**A table of work function and mean nearest-neighbour distance for films with (110) faces**

I calculated the work function and mean nearest-neighbour distance of 8 films with (110) faces with PBEsol. The program used was GPAW 26.7.0. The results are collected in the table.

| crystal | crystal structure | film | work function (eV) | mean nearest-neighbour distance (Å) |
|---|---|---|---|---|
| ZrPtGe(110) | half-Heusler | 6.5 Å | 4.1 | 2.58 |
| HfCo2Si(110) | P4/mmm | 5.9 Å | 4.1 | 2.43 |
| HfTiC2(110) | P4/mmm | 6.7 Å | 4.2 | 2.18 |
| TiVSi4(110) | F222 | 6.0 Å | 4.3 | 2.44 |
| In3Cu2Au(110) | – | 8 Å, Cu at the surface | 4.3 | 2.83 |
| WGe2(110) | I4/mmm | 4.7 Å | 4.6 | 2.61 |
| IrRu(110) | P4/mmm | 9.5 Å | 5.3 | 2.62 |
| Cu5Au3Ir2(110) | – | 10 Å, Ir at the surface | 5.4 | 2.62 |

The columns for work function and mean nearest-neighbour distance show a trend. The mean nearest-neighbour distance mostly increases as the work function increases. One exception can be seen when HfTiC2(110) is compared with ZrPtGe(110). HfTiC2(110) has the larger work function, 4.2 eV against 4.1 eV. But its mean nearest-neighbour distance is smaller, 2.18 Å against 2.58 Å. The mean nearest-neighbour distance ranges from 2.18 Å for HfTiC2(110) to 2.83 Å for In3Cu2Au(110).